# Table of surface energy, band gap, ionisation energy and electron affinity: films with (11-20) faces

The table lists the surface energy, band gap, ionisation energy and electron affinity of 9 films with (11-20) faces, calculated with r2SCAN in VASP.

```
crystal            crystal structure    film  surface energy (J/m²)  band gap (eV)  ionisation energy (eV)  electron affinity (eV)
Si3C(11-20)                     P3m1   8.4 Å                  0.704          0.299                   4.819                     4.5
NaSnP(11-20)                  P6_3mc   9.8 Å                  0.712          0.340                   3.872                     3.5
Cs4CdAsP(11-20)                  R3m  15.5 Å                  0.232          0.697                   2.382                     1.7
In5P3N2(11-20)                   R3m   7.8 Å                  0.551          0.886                   5.377                     4.5
WO3(11-20)                    P6/mmm  12.4 Å                  1.264          1.038                   7.308                     6.3
Pb3Se2S(11-20)                 P-3m1   4.3 Å                  0.226          1.890                   4.940                     3.0
Ga2In2AsN3(11-20)                R3m   3.5 Å                  0.700          1.952                   5.639                     3.7
AlInP2(11-20)                    R3m   4.0 Å                  0.659          2.398                   5.979                     3.6
KBrO3(11-20)                     R3m  11.8 Å                  0.198          4.551                   6.764                     2.2
```

Of all entries, WO3(11-20) has the highest surface energy, at 1.264 J/m², while KBrO3(11-20) has the lowest, at 0.198 J/m². In most pairs of crystals, the one with the higher surface energy also has the larger electron affinity. NaSnP(11-20) goes against this: its surface energy is higher than that of In5P3N2(11-20) (0.712 J/m² against 0.551 J/m²), yet its electron affinity is smaller (3.5 eV against 4.5 eV).